# Films with (001) faces: band gap and electron affinity

For 10 films with (001) faces, the band gap and electron affinity were calculated with r2SCAN using GPAW 26.7.0, and the results are collected in the table below.

```json
[
  {"crystal": "PtSnSe(001)", "crystal structure": "P2_13", "film": "6.4 Å", "band gap (eV)": 0.8, "electron affinity (eV)": 4.59},
  {"crystal": "CsI3(001)", "crystal structure": "Pnma", "film": "15.1 Å", "band gap (eV)": 2.1, "electron affinity (eV)": 4.11},
  {"crystal": "TiO2(001)", "crystal structure": "Pnma", "film": "18.0 Å", "band gap (eV)": 3.0, "electron affinity (eV)": 3.85},
  {"crystal": "Si3Sn(001)", "crystal structure": "Cmcm", "film": "6.0 Å, H-capped", "band gap (eV)": 1.7, "electron affinity (eV)": 3.25},
  {"crystal": "MgZnO2(001)", "crystal structure": "I4_1/amd", "film": "10.6 Å", "band gap (eV)": 2.0, "electron affinity (eV)": 2.59},
  {"crystal": "BaS(001)", "crystal structure": "rock salt", "film": "19.3 Å", "band gap (eV)": 2.4, "electron affinity (eV)": 1.98},
  {"crystal": "BaO2(001)", "crystal structure": "I4/mmm", "film": "10.1 Å", "band gap (eV)": 2.8, "electron affinity (eV)": 1.80},
  {"crystal": "SrS(001)", "crystal structure": "rock salt", "film": "9.0 Å", "band gap (eV)": 3.1, "electron affinity (eV)": 1.67},
  {"crystal": "BaCl2(001)", "crystal structure": "Pnma", "film": "14.0 Å", "band gap (eV)": 5.8, "electron affinity (eV)": 1.21},
  {"crystal": "MgO(001)", "crystal structure": "rock salt", "film": "12.6 Å", "band gap (eV)": 4.3, "electron affinity (eV)": 1.11}
]
```

Among these crystals, the electron affinity is largest for PtSnSe(001) (4.59 eV) and smallest for MgO(001) (1.11 eV). The electron affinity and the band gap tend to move in opposite directions: crystals with a larger electron affinity mostly show a smaller band gap. CsI3(001) departs from this tendency: its electron affinity is larger than that of Si3Sn(001) (4.11 eV against 3.25 eV), yet its band gap is larger (2.1 eV against 1.7 eV). The 3 crystals that contain barium have a mean electron affinity of 1.66 eV, against 3.02 eV for the remaining crystals.